# Calculated band gap, elastic constant C12 and Poisson's ratio of crystals of three elements

For 12 crystals of three elements we calculated the band gap, elastic constant C12 and Poisson's ratio with LDA in GPAW, and the results are in the table below.

```
crystal,structure,band gap (eV),C12 (GPa),Poisson's ratio
Na3PSe4,I-43m,0.8,18,0.363
Al2CoCu,P4/mmm,0.0,133,0.294
TaBeSi,P6_3/mmc,0.0,121,0.232
GaAlAs2,R3m,0.9,48,0.264
LuZnSn,half-Heusler,0.0,49,0.317
TiBeSi,P6_3/mmc,0.0,77,0.199
VGaNi2,Heusler,0.0,224,0.414
LiAlSi,half-Heusler,0.0,36,0.176
CaLiBi,half-Heusler,1.4,21,0.301
Al2CoIr,P4/mmm,0.0,163,0.269
VSiGe,I4mm,0.0,154,0.198
Be2CuAs2,P-3m1,0.0,70,0.334
```

The highest elastic constant C12 in the table belongs to VGaNi2 (224 GPa), the lowest elastic constant C12 to Na3PSe4 (18 GPa). There is a rough trend that the elastic constant C12 is lower where the band gap is larger. The trend breaks for GaAlAs2 and Na3PSe4. GaAlAs2 has a band gap of 0.9 eV and Na3PSe4 one of 0.8 eV, yet the elastic constant C12 is 48 GPa for GaAlAs2 and 18 GPa for Na3PSe4, so higher for GaAlAs2.

Measured band gaps are usually larger than those from LDA.